### Point defects in crystals that contain chlorine: change in volume per atom and distance to the site's neighbours

Calculations with MACE-MPA-0+D3(BJ) in MACE gave the change in volume per atom and distance to the site's neighbours of 10 point defects in crystals that contain chlorine shown in the table.

```
crystal,crystal structure,defect,change in volume (%),mean distance to neighbours (Å)
ZrCl4,P2/c,"Se-doped, cell of 30 atoms",0.70,2.412
CsKScAgCl6,F-43m,"Mg-doped, cell of 40 atoms",-1.70,2.541
Ba2BrClF2,P4mm,"O-doped, cell of 24 atoms",0.26,2.990
KNbCl6,P2_1,"Ta-doped, cell of 32 atoms",0.19,2.365
CsCl,rock salt,"Te-doped, cell of 32 atoms",2.45,3.630
CuBiSCl2,Cmcm,"Se-doped, cell of 30 atoms",1.01,2.414
Cd2Hg2I5Cl3,Pmm2,"Al-doped, cell of 24 atoms",-0.95,2.560
ZrI2Cl2,P2/c,"Br-doped, cell of 30 atoms",0.55,2.750
CaCl2,Pnnm,25% S,-1.84,2.788
Ir2Br3Cl3,Pm,"Se-doped, cell of 32 atoms",-0.26,2.369
```

The values of distance to the site's neighbours give no clear indication of change in volume per atom here. Among the crystals listed, change in volume per atom is largest for Te-doped CsCl and smallest for CaCl2 with 25% S, with 2.45 % and −1.84 % respectively.